## Computed minimum direct gap and ionisation energy of films with (110) faces

The table lists minimum direct gap and ionisation energy for 19 films with (110) faces, calculated at the LDA level with CP2K. All crystal structures are those relaxed with PBE before the present runs.

| crystal | crystal structure | film | minimum direct gap (eV) | ionisation energy (eV) |
|---|---|---|---|---|
| CsRbGeF6(110) | F-43m | 9.5 Å | 5.6 | 8.424 |
| K2NaCl3(110) | I4/mmm | 9.3 Å | 4.6 | 6.452 |
| SiGeO4(110) | C222_1 | 10.2 Å | 3.9 | 8.731 |
| Cs2KScCl6(110) | Fm-3m | 15.7 Å | 3.6 | 6.654 |
| Y2Si2O7(110) | C2/m | 5.4 Å | 3.5 | 6.434 |
| Na4H3F(110) | P4/mmm | 7.2 Å | 3.4 | 4.579 |
| BN(110) | zinc blende | 9.0 Å | 2.6 | 7.015 |
| SiC(110) | zinc blende | 6.2 Å, H-capped | 2.5 | 5.140 |
| Cs2HgO2(110) | I4/mmm | 9.6 Å | 1.9 | 3.881 |
| SnSiO4(110) | I4_1/amd | 9.3 Å | 1.5 | 8.268 |
| ZnO(110) | zinc blende | 6.5 Å | 1.3 | 6.431 |
| InP(110) | – | 8 Å, P at the surface | 1.1 | 5.410 |
| ScN(110) | rock salt | 6.4 Å | 1.0 | 3.877 |
| GaCuSe2(110) | I-42d | 6.0 Å | 1.0 | 5.462 |
| In2AsP(110) | – | 8 Å, As at the surface | 1.0 | 5.032 |
| SiGe(110) | zinc blende | 15.9 Å, H-capped | 0.9 | 4.277 |
| Sc2AlN3(110) | I4/mmm | 11.0 Å | 0.6 | 4.007 |
| ZrGeTe4(110) | Cmc2_1 | 11.5 Å | 0.5 | 4.945 |
| InSb(110) | zinc blende | 14.1 Å | 0.3 | 4.679 |

The ionisation energy ranges from 3.877 eV for ScN(110) to 8.731 eV for SiGeO4(110). Crystals with a larger minimum direct gap mostly have a higher ionisation energy as well, though not without exception. Na4H3F(110) and GaCuSe2(110) go against this tendency: Na4H3F(110) has the larger minimum direct gap (3.4 eV against 1.0 eV), yet its ionisation energy is lower (4.579 eV against 5.462 eV).